# Comparing band gap and lattice parameter a in crystals of space group R-3m that contain iodine

Each row of the table is one of 10 crystals of space group R-3m that contain iodine, and the columns give the band gap and lattice parameter a. These numbers were not measured but calculated, with PBE+D3(BJ) in the unnamed plane-wave code.

| crystal | band gap (eV) | a (Å) |
|---|---|---|
| PbI2 | 2.213 | 4.553 |
| AlAuI4 | 0.000 | 4.093 |
| MnPbI4 | 1.330 | 4.261 |
| InAgI4 | 0.000 | 4.218 |
| CdPbI4 | 1.896 | 4.367 |
| HgPbI4 | 1.180 | 4.399 |
| InCuI4 | 0.000 | 4.086 |
| ZnPbI4 | 1.389 | 4.223 |
| InAuI4 | 0.000 | 4.214 |
| LiInI4 | 0.000 | 4.245 |

The crystal with the largest lattice parameter a is PbI2 (4.553 Å), and the one with the smallest lattice parameter a is InCuI4 (4.086 Å). In this table, a larger lattice parameter a mostly comes with a larger band gap. We should read this as a tendency, since not every pair of crystals follows it. One exception is given by HgPbI4 and ZnPbI4, with values of lattice parameter a of 4.399 Å and 4.223 Å and values of band gap of 1.180 eV and 1.389 eV. Here the crystal with the larger lattice parameter a, HgPbI4, has the smaller band gap. The 5 crystals that contain lead have a mean lattice parameter a of 4.361 Å, while the rest have a mean of 4.171 Å. Consider the series InCuI4 4.086 Å, InAgI4 4.218 Å, InAuI4 4.214 Å. Only one element changes here, each time to the next one down the same group. The lattice parameter a does not move steadily in one direction along the series.